## Computed mean nearest-neighbour distance and density of states near the Fermi level for sheets that contain sulfur

Calculated mean nearest-neighbour distance and density of states near the Fermi level for 9 sheets that contain sulfur follow. Method: rev-vdW-DF2, program: VASP 6.6.1.

\begin{tabular}{lrrr}
\hline
crystal & form & mean nearest-neighbour distance (Å) & DOS within 0.2 eV of the Fermi level (states/eV per atom) \\
\hline
HfTaSe2S2 & 2 layers & 2.532 & 0.36 \\
SnTeS & 2 layers & 2.753 & 0.41 \\
GeSb2S4 & parallel, S over a deeper S & 2.658 & 0.13 \\
TiSeS & 4 layers & 2.461 & 0.23 \\
CuSnS2 & 3 layers & 2.428 & 0.42 \\
Ni2SeS & single layer & 2.235 & 1.27 \\
W2Sn2Te7S & single layer & 2.684 & 0.46 \\
ReW2S6 & 2 layers & 2.410 & 0.52 \\
ReWS4 & 2 layers & 2.399 & 0.47 \\
\hline
\end{tabular}

Mean nearest-neighbour distance ranges from 2.235 Å for Ni2SeS to 2.753 Å for SnTeS. Crystals with a higher density of states near the Fermi level mostly have a smaller mean nearest-neighbour distance. W2Sn2Te7S and TiSeS go against this tendency. W2Sn2Te7S has the higher density of states near the Fermi level (0.46 states/eV per atom against 0.23 states/eV per atom), yet its mean nearest-neighbour distance is larger: 2.684 Å against 2.461 Å.